**Crystals of space group P-3m1: densities**

This brief covers 9 crystals of space group P-3m1. The densities in the table come from my PBE calculations in VASP. The mean atomic mass needs no calculation. It is fixed by the formula.

| crystal | density (g/cm³) | mean atomic mass (u) |
|---|---|---|
| Li3S2 | 1.8 | 16.99 |
| NbC7 | 3.0 | 22.12 |
| RbBr | 3.2 | 82.69 |
| Sc2Si3Se | 3.4 | 42.19 |
| CdS4 | 4.1 | 48.13 |
| Sn2S3 | 4.4 | 66.72 |
| Zn3In4O | 6.9 | 83.93 |
| TaAgS2 | 8.0 | 88.23 |
| Zr2WGe2 | 8.6 | 102.31 |

As a rule, the mean atomic mass is higher where the density is higher, with some exceptions. Compare CdS4 with RbBr: CdS4 has the higher density (4.1 g/cm³ versus 3.2 g/cm³), but a mean atomic mass (48.13 u) that is lower than that of RbBr (82.69 u). Although its atoms are heavier, RbBr is less dense than CdS4 because they take up more room: 43.3 Å³ per atom against 19.5 Å³. Density is mean atomic mass over volume per atom, so this accounts for the difference. I find the highest density for Zr2WGe2 (8.6 g/cm³) and the lowest for Li3S2 (1.8 g/cm³).